Computed band gaps for crystals of two elements

For 7 crystals of two elements, the band gaps given below were obtained from AM05 calculations carried out in SIESTA. The crystal structures used here had previously been relaxed with PBE. The mean atomic mass listed in the table is obtained from the formula and does not depend on the calculations.

```
crystal    structure  band gap (eV)  mean atomic mass (u)
HfO2          P2_1/c           3.88                    70
TiSi            Pnma           0.00                    38
NiO             R-3m           0.49                    37
VC         rock salt           0.00                    31
AlP      zinc blende           1.52                    29
Mg7Ti          P-6m2           0.00                    27
SiO2             I-4           6.11                    20
```

Separating the 3 crystals that contain oxygen from the others gives mean band gaps of 3.49 eV and 0.38 eV, respectively. No clear relation between band gap and mean atomic mass is apparent in this table.